The table lists the bulk modulus, longitudinal speed of sound and mean nearest-neighbour distance of 8 crystals of three elements, calculated with vdW-DF2 in VASP 6.6.1.

```
crystal  structure  bulk modulus (GPa)  longitudinal speed of sound (km/s)  mean nearest-neighbour distance (Å)
MnCoF6         R-3               35.58                               4.530                                 1.89
MnNiF6         R-3               41.23                               4.758                                 1.88
LiBS2        I-42d               68.47                               7.465                                 2.09
Mg4SeO3      Pm-3m               99.58                               7.454                                 2.37
Ti2CoW      P4/mmm              156.71                               5.035                                 2.70
Si7PbC8      F-43m              166.86                               9.151                                 1.94
Si7SnC8      F-43m              174.17                              10.284                                 1.93
Si7GeC8      F-43m              183.87                              11.141                                 1.92
```

The highest longitudinal speed of sound in the set belongs to Si7GeC8, at 11.141 km/s, while MnCoF6 has the lowest longitudinal speed of sound, at 4.530 km/s. Crystals with a higher longitudinal speed of sound tend to have a higher bulk modulus as well. Compared with Ti2CoW, LiBS2 has a higher longitudinal speed of sound (7.465 km/s against 5.035 km/s) but a lower bulk modulus (68.47 GPa against 156.71 GPa), contrary to the trend. Along the series Si7GeC8 11.141 km/s, Si7SnC8 10.284 km/s, Si7PbC8 9.151 km/s, each step down the group lowers the longitudinal speed of sound. Separating the 3 crystals that contain carbon from the rest gives a mean longitudinal speed of sound of 10.192 km/s for this group and 5.848 km/s for the remainder.